## Calculated density and volume per atom for crystals of two elements

Calculations with ωB97X in VASP gave the density and volume per atom listed here. The table holds 6 crystals of two elements. The mean atomic mass is not a calculated result. It follows from the formula.

```
crystal         mean atomic mass (u)  density (g/cm³)  volume per atom (Å³)
PbSe2 (I4/mcm)                 121.7              7.1                  28.4
PbS2 (I4/mcm)                   90.4              6.1                  24.6
Rb2O (rutile)                   62.3              3.4                  30.3
K2O (rutile)                    31.4              2.0                  25.9
Na2O (rutile)                   20.7              2.1                  16.7
Li2O (rutile)                   10.0              1.7                   9.5
```

Mean atomic mass and volume per atom tend to go together. Where the mean atomic mass is higher, the volume per atom is usually larger too. Compare PbSe2 with Rb2O. PbSe2 has the higher mean atomic mass: 121.7 u against 62.3 u. Its volume per atom is smaller, though: 28.4 Å³ against 30.3 Å³. Consider Li2O 9.5 Å³, Na2O 16.7 Å³, K2O 25.9 Å³, Rb2O 30.3 Å³. Here the volume per atom increases with each step down the group.